Films that contain magnesium: calculated minimum direct gap, electron affinity and ionisation energy

We report the minimum direct gap, electron affinity and ionisation energy of 6 films that contain magnesium, calculated at the HSE06 level with the unnamed plane-wave code. The geometries used here were obtained from earlier relaxations with r2SCAN.

```
crystal             crystal structure    film  minimum direct gap (eV)  electron affinity (eV)  ionisation energy (eV)
MgMoN2(11-20)                P6_3/mmc   5.8 Å                    0.445                    3.09                   3.531
MgZn2Cd2Te5(11-20)                R3m   8.9 Å                    2.554                    3.33                   5.880
MgZn2N2(11-20)                  P-3m1   5.0 Å                    0.738                    4.47                   5.212
Li2MgZrO4(100)                  I-4m2  10.5 Å                    4.767                    1.46                   6.166
Mg2Ge(110)               antifluorite  11.2 Å                    0.657                    3.55                   4.133
MgGa2SiN4(100)                  I-42m   9.1 Å                    0.989                    5.60                   6.586
```

- A higher ionisation energy is, for the most part, accompanied by a larger minimum direct gap.
- Comparing MgGa2SiN4(100) with MgZn2Cd2Te5(11-20) illustrates a departure from the trend. With an ionisation energy of 6.586 eV against 5.880 eV, MgGa2SiN4(100) might be expected to follow the pattern, yet its minimum direct gap of 0.989 eV is smaller than the 2.554 eV found for MgZn2Cd2Te5(11-20).
- Values of the ionisation energy range from 3.531 eV for MgMoN2(11-20) to 6.586 eV for MgGa2SiN4(100).